# Table of transverse speed of sound and refractive index for crystals of space group R-3c

For 8 crystals of space group R-3c, the table gives the transverse speed of sound and refractive index as calculated in VASP at the PBEsol level.

| crystal | transverse speed of sound (km/s) | long-wavelength refractive index |
|---|---|---|
| AlBO3 | 6.319 | 1.80 |
| GaBO3 | 4.652 | 1.93 |
| MgSiO3 | 4.306 | 1.81 |
| InBO3 | 3.622 | 1.92 |
| ScBS3 | 3.503 | 2.81 |
| ScBSe3 | 2.525 | 3.10 |
| CaCS3 | 2.315 | 2.25 |
| AgNO3 | 1.496 | 2.06 |

Compared pair by pair, the crystal whose transverse speed of sound is higher usually has the lower refractive index. ScBS3 and AgNO3 go against this tendency. ScBS3 has the higher transverse speed of sound (3.503 km/s against 1.496 km/s), yet its refractive index is higher: 2.81 against 2.06. Of all entries, AlBO3 has the highest transverse speed of sound (6.319 km/s) and AgNO3 the lowest transverse speed of sound (1.496 km/s).